Consider the 12 crystals of three elements in the table below, whose volume per atom, minimum direct gap, effective electron mass and effective hole mass have been obtained from revPBE+D3(BJ) calculations run in CP2K 2026.2.

```
crystal    structure  volume per atom (Å³)  minimum direct gap (eV)  electron mass (mₑ)  hole mass (mₑ)
TlSbI4          Cmmm                  45.5                    0.726                 0.3           0.364
Bi2Te2S          R3m                  29.8                    0.521                 0.1           0.095
AlInS3            Cm                  19.8                    1.835                 0.4           0.674
MgSiO3          C2/m                  10.1                    4.940                 0.4           2.686
Mg5TeSe4       I-4m2                  27.1                    2.167                 0.2           0.700
Al2AsP          P3m1                  21.0                    2.091                 0.3           0.350
TlBiI4          Cmmm                  47.0                    1.026                 0.3           0.441
SrPbO2          Pma2                  17.9                    1.098                 0.2           0.274
Al3AsP2         P3m1                  20.5                    2.578                 0.3           0.327
Zn3CdF8         C2/m                  13.0                    3.179                 0.4           2.175
Al3Ga2As5      I-4m2                  22.4                    1.327                 0.1           0.193
Ga4InP5        I-4m2                  20.9                    1.508                 0.1           0.218
```

Of all the crystals in the table, TlBiI4 has the largest volume per atom, 47.0 Å³, and MgSiO3 the smallest, 10.1 Å³. As a rule, though not without exceptions, a larger volume per atom goes together with a smaller minimum direct gap in this table. One exception is Mg5TeSe4 compared with SrPbO2. Its volume per atom of 27.1 Å³ exceeds the 17.9 Å³ of SrPbO2, while its minimum direct gap of 2.167 eV is larger than the 1.098 eV of SrPbO2.